Below are the electron affinity and ionisation energy of 7 single layers. These were computed, not measured. We used rev-vdW-DF2 as run in CP2K. The geometries came from an earlier relaxation with PBEsol.

```
crystal        electron affinity (eV)  ionisation energy (eV)
Sc2PICl2                        3.906                   4.879
Bi2PICl2                        3.934                   5.167
Sb2PICl2                        4.122                   5.125
Al2PBr                          4.565                   5.095
In2Sb6Te5Se6S                   4.947                   5.420
AlGaPBr                         5.111                   5.612
In2PICl2                        5.320                   5.454
```

The electron affinity was largest for In2PICl2 (5.320 eV) and smallest for Sc2PICl2 (3.906 eV). We saw a tendency in the table. Where the electron affinity was larger, the ionisation energy was mostly higher too.

An exception appeared with Al2PBr. Its electron affinity of 4.565 eV exceeded the 3.934 eV of Bi2PICl2. Its ionisation energy of 5.095 eV was nonetheless lower than that of Bi2PICl2, which was 5.167 eV. Among the crystals that contain chlorine, 4 in all, the electron affinity averaged 4.321 eV. The remaining crystals averaged 4.874 eV.